# The maximum shift of a host atom and defect formation energy of point defects in crystals that contain oxygen

The following data cover 10 point defects in crystals that contain oxygen. Their maximum shift of a host atom and defect formation energy were calculated with PBEsol, using VASP.

```
crystal    crystal structure                                                                             defect  max. shift of a host atom (Å)  defect formation energy (eV)
La2O3                  P-3m1  O vacancy (6-fold site), −1% biaxial strain in the (0001) plane, cell of 29 atoms                            0.1                           0.6
MgMnO3                   R-3                                                       Mg vacancy, cell of 39 atoms                            0.2                           7.1
MgTiAl2O6              P-3m1                                         O vacancy (next to 1 Al), cell of 39 atoms                            0.2                           5.4
AlInO3              P6_3/mmc                                                Al-on-In antisite, cell of 30 atoms                            0.2                          -3.2
AlGaIn2O6                 R3                                                       Ga vacancy, cell of 39 atoms                            0.3                           9.2
Hf2TiSiO8               Cmm2                                          O vacancy (site 2 of 4), cell of 23 atoms                            0.3                           6.0
Zr2CO                 P4/mmm                                                   O interstitial, cell of 33 atoms                            0.4                          -1.5
KTiO3                   P4mm                                                   H interstitial, cell of 31 atoms                            0.5                          -2.4
MgO                rock salt                                                   O interstitial, cell of 55 atoms                            0.7                           8.2
HfTi3O8                 C222                                                   O interstitial, cell of 37 atoms                            0.7                           1.0
```

At 9.2 eV, the defect formation energy of the Ga vacancy in AlGaIn2O6 is the highest in the table. The defect formation energy of the Al-on-In antisite in AlInO3, at -3.2 eV, is the lowest. No clear pattern links the defect formation energy to the maximum shift of a host atom in these data. For the 3 crystals that contain magnesium, the defect formation energy averages 6.9 eV. The remaining entries average 1.4 eV. Only neutral defects are included, and their energies are stated relative to the pure elements as the source and sink of atoms.